## Selected crystals of space group P4/mmm: calculated volume per atom, elastic constant C11, elastic constant C12 and Poisson's ratio

Listed below are 21 crystals of space group P4/mmm with their volume per atom, elastic constant C11, elastic constant C12 and Poisson's ratio. All values were computed with PET-OMat-S using UPET 0.3.1. Such calculations leave open whether all of these crystals can be made. A part of them exists only on paper.

```
crystal,volume per atom (Å³),C11 (GPa),C12 (GPa),Poisson's ratio
TaVCN,10.17,471,225,0.25
ZrWC2,11.56,466,222,0.24
ZrTi2VN4,10.22,440,209,0.26
HfTiV2C2N2,10.16,468,168,0.23
AlGa4Co5,11.90,212,153,0.33
Fe2NiPt,12.61,225,135,0.28
ZrCrN2,10.90,370,124,0.24
Sr2MnCrO6,11.59,223,98,0.25
Rh2WMo,14.85,539,95,0.28
LaZnPt2,19.56,109,94,0.40
AlFeNi2,11.69,247,93,0.30
ZrAlC2,11.74,375,91,0.25
NbAlC2,10.75,522,90,0.22
Ba2TaMnO6,14.06,289,78,0.23
Ba2TaSbO6,15.57,253,72,0.28
Mn4Al5Ni,13.01,284,63,0.26
FePd3,14.58,216,57,0.31
Cu2AgN,15.76,235,56,0.35
CaHgSn2,26.42,61,40,0.34
LiBi,24.23,70,32,0.39
Na2AgN,24.05,58,4,0.29
```

The table shows a broad inverse relation between volume per atom and elastic constant C12: a larger volume per atom usually accompanies a lower elastic constant C12. A deviation: Fe2NiPt has volume per atom 12.61 Å³ and elastic constant C12 135 GPa, while NbAlC2 has volume per atom 10.75 Å³ and elastic constant C12 90 GPa. Although the volume per atom of Fe2NiPt is larger, its elastic constant C12 is higher.